# Calculated minimum optical phonon frequency and volume per atom for crystals of space group Pm-3m

This table collects calculated minimum optical phonon frequency and volume per atom for 12 crystals of space group Pm-3m, obtained with PBE in VASP 6.6.1.

```
crystal  min. optical phonon at Γ (cm⁻¹)  volume per atom (Å³)
Ti3AuC                             120.8                14.619
Lu3InN                             104.8                20.511
Ca3SbN                             104.4                23.148
Ca3BiN                              95.6                23.771
Ca3PN                               91.3                21.108
Ca3AsN                              88.1                21.708
Sr3SbN                              72.4                28.376
La4SbP3                             47.8                29.609
Y4PTe3                              12.9                27.693
K4I3Cl                             -35.5                43.505
K8SeO3                             -49.3                26.701
Pb3SbN                            -201.8                26.724
```

Crystals with a higher minimum optical phonon frequency mostly have a smaller volume per atom. Compared with K8SeO3, Sr3SbN has a higher minimum optical phonon frequency (72.4 cm⁻¹ against -49.3 cm⁻¹) but a larger volume per atom (28.376 Å³ against 26.701 Å³), which runs against the trend. The phonon frequencies are listed in the table, where imaginary frequencies are written as negative numbers. Any such value means the structure is not stable in this form.